Crystals that contain sodium, effective hole mass, mean nearest-neighbour distance, band gap and formation energy

For 9 crystals that contain sodium I computed the effective hole mass, mean nearest-neighbour distance, band gap and formation energy using PBEsol as implemented in VASP. The values are collected below.

```
crystal                  hole mass (mₑ)  mean nearest-neighbour distance (Å)  band gap (eV)  formation energy (eV/atom)
Ba2NaTlI6 (P4/mmm)                1.788                                3.569          2.408                       −1.33
KNa4AgSb2 (R-3m)                  0.362                                3.031          0.553                       −0.37
CsNa2CuTe2 (P4mm)                 0.443                                2.873          0.498                       −0.39
Cs4NaLiSb2Cl12 (I4/mmm)           0.331                                2.817          1.030                       −1.58
NaLi2Y3S6 (C2/m)                  0.876                                2.703          1.941                       −1.89
NaInS2 (Pna2_1)                   0.733                                2.526          2.080                       −0.86
KNaTeO3 (P3)                      1.827                                2.107          3.440                       −1.52
CsRb3Na2O6 (Pmm2)                 4.599                                2.077          1.024                       −1.03
NaLi3Cr2O8 (C2/m)                 2.470                                1.774          2.501                       −2.04
```

As a rule, a larger effective hole mass goes with a smaller mean nearest-neighbour distance in this table. An exception I find is Ba2NaTlI6, whose effective hole mass (1.788 mₑ) is larger than that of Cs4NaLiSb2Cl12 (0.331 mₑ) while its mean nearest-neighbour distance (3.569 Å) is larger than that of Cs4NaLiSb2Cl12 (2.817 Å). Of all entries, Ba2NaTlI6 comes out with the largest mean nearest-neighbour distance (3.569 Å), while NaLi3Cr2O8 has the smallest (1.774 Å).